Here we look at 11 crystals of 5 elements. Their formation energy and band gap were calculated with PBEsol, using GPAW, and are collected in the table. The mean atomic mass is not a result of the calculations. It follows directly from the chemical formula.

| crystal | mean atomic mass (u) | formation energy (eV/atom) | band gap (eV) |
|---|---|---|---|
| SrHfZn3CdSb4 (Pm) | 106.17 | −0.21 | 0.000 |
| Cs4ZrHfIBr11 (Cm) | 100.40 | −1.82 | 2.417 |
| Mg2Ag4SiGeTe8 (C2) | 100.10 | −0.22 | 0.362 |
| ScZr3Hf4Si4Ge4 (Cm) | 89.72 | −0.88 | 0.000 |
| NaSc2AgTe3Se (P4/mmm) | 85.32 | −0.90 | 0.000 |
| Cs3Zr3Cu2AuN6 (C222) | 72.03 | −0.52 | 0.246 |
| Cu4BiAs2PS4 (Pm) | 64.35 | −0.17 | 0.000 |
| Ba4HfNb2SnO12 (P4/mmm) | 61.22 | −2.88 | 0.000 |
| HfTi2VSi4Ge4 (C222) | 60.67 | −0.51 | 0.000 |
| NaLaHfTiO6 (F-43m) | 48.43 | −3.11 | 2.407 |
| Na4Zn4SiSe2C (I4mm) | 45.96 | −0.18 | 0.874 |

- In this table, the formation energy and the band gap show no clear relation.
- Looking down the formation energy column, the largest value belongs to Cu4BiAs2PS4 (−0.17 eV/atom) and the smallest to NaLaHfTiO6 (−3.11 eV/atom).
- Splitting the table helps: the 6 crystals that contain hafnium average −1.57 eV/atom in formation energy, while the others average −0.40 eV/atom.

Band gaps calculated with PBEsol are usually smaller than measured ones.